## Computed values for crystals that contain magnesium: elastic constant C44, Young's modulus, elastic constant C11 and bulk modulus

This table gives 16 crystals that contain magnesium and their elastic constant C44, Young's modulus, elastic constant C11 and bulk modulus. All values come from MACE-MPA-0 calculations run in MACE 0.3.16.

| crystal | structure | C44 (GPa) | Young's modulus (GPa) | C11 (GPa) | bulk modulus (GPa) |
|---|---|---|---|---|---|
| MgPt6PbO8 | Pm-3 | 60 | 165.35 | 268 | 184 |
| MgAlNi6C2 | P4/mmm | 36 | 158.86 | 315 | 176 |
| MgSnO3 | cubic perovskite | 66 | 208.94 | 312 | 164 |
| MgTiN2 | I-42d | 84 | 153.90 | 213 | 145 |
| Mg4Si3SnN8 | P3m1 | 44 | 126.23 | 200 | 129 |
| MgGeN2 | R3m | 47 | 163.88 | 239 | 123 |
| Mg3MnZn2O6 | P3m1 | 37 | 106.72 | 185 | 122 |
| Mg2Cu3O5 | I-4m2 | 43 | 69.60 | 186 | 116 |
| Mg2Cd2SO3 | P4/mmm | 45 | 129.55 | 193 | 108 |
| MgF2 | rutile | 55 | 129.61 | 121 | 87 |
| Mg2PbS3 | P-3m1 | 42 | 91.50 | 107 | 65 |
| MgAg | CsCl type | 42 | 61.82 | 71 | 58 |
| MgZnCd2S4 | P3m1 | 15 | 48.26 | 79 | 55 |
| Mg2Ge | antifluorite | 32 | 82.53 | 99 | 51 |
| Y2Mg3Sb4 | P-43m | 2 | 15.32 | 66 | 43 |
| MgGeBiN | P3m1 | 8 | 30.27 | 59 | 34 |

The Young's modulus of MgSnO3 is 208.94 GPa. This is the highest value in the table. The Young's modulus of Y2Mg3Sb4 is the lowest, at 15.32 GPa. Most crystals with a higher elastic constant C11 also show a higher Young's modulus. Compare MgAlNi6C2 and MgPt6PbO8. The elastic constant C11 is 315 GPa for MgAlNi6C2 and 268 GPa for MgPt6PbO8. The Young's modulus is 158.86 GPa for MgAlNi6C2 and 165.35 GPa for MgPt6PbO8. So MgAlNi6C2 has the higher elastic constant C11 but the lower Young's modulus.